For 9 crystals that contain iodine, the effective hole mass, effective electron mass and mean nearest-neighbour distance given below were calculated with vdW-DF-cx using SIESTA 5.4.2.

```
crystal                    hole mass (mₑ)  electron mass (mₑ)  mean nearest-neighbour distance (Å)
Sc2I3Br3 (R3)                        0.64                1.69                                2.729
La3YI4O4 (I4mm)                      0.70                0.92                                2.675
LaIO (P4/nmm)                        0.71                0.88                                2.750
Li4AgI5 (I4/mmm)                     0.43                0.79                                2.969
Li4HI3 (Pm-3m)                       1.32                0.50                                2.906
K5ICl4 (R-3m)                        1.23                0.45                                3.204
Cd4P6ICl (C2)                        0.46                0.31                                2.435
Ag3SI (R3)                           0.88                0.18                                2.624
CsPbI3 (cubic perovskite)            0.12                0.15                                3.408
```

Of all entries, CsPbI3 has the largest mean nearest-neighbour distance (3.408 Å) and Cd4P6ICl has the smallest (2.435 Å). Sorting the crystals by mean nearest-neighbour distance gives no clear pattern in their effective electron mass. Although the mean nearest-neighbour distance of Sc2I3Br3 (2.729 Å) is close to that of LaIO (2.750 Å), their effective electron masses differ clearly: 1.69 mₑ against 0.88 mₑ.